# Mean nearest-neighbour distance and band gap of crystals that contain sulfur

The table below lists mean nearest-neighbour distance and band gap for 8 crystals that contain sulfur, calculated with PBEsol in GPAW. Mean atomic masses follow from the formulas alone and are not part of the computed results. It is known that PBEsol usually underestimates band gaps relative to measurement. Not all of these crystals are known to be obtainable. Such calculations cannot decide this, and some exist only in calculation.

```
crystal	structure	mean atomic mass (u)	mean nearest-neighbour distance (Å)	band gap (eV)
CdHg3TeS3	Pmm2	117	2.72	0.0
InS	wurtzite	73	2.62	0.0
HfSnS4	Imma	71	2.54	0.3
In2CuPS2	I-4m2	65	2.41	0.0
Mg2Zn2Se3S	Pm	56	2.42	1.7
AuAsP2S7	C2	51	2.09	0.9
ZnS	P3m1	49	2.32	2.1
ScCuS2	P3m1	43	2.33	0.8
```

The data indicate that a smaller band gap is usually found alongside a higher mean atomic mass. Against the tendency, Mg2Zn2Se3S shows a higher mean atomic mass than ScCuS2 (56 u against 43 u) together with a larger band gap (1.7 eV against 0.8 eV).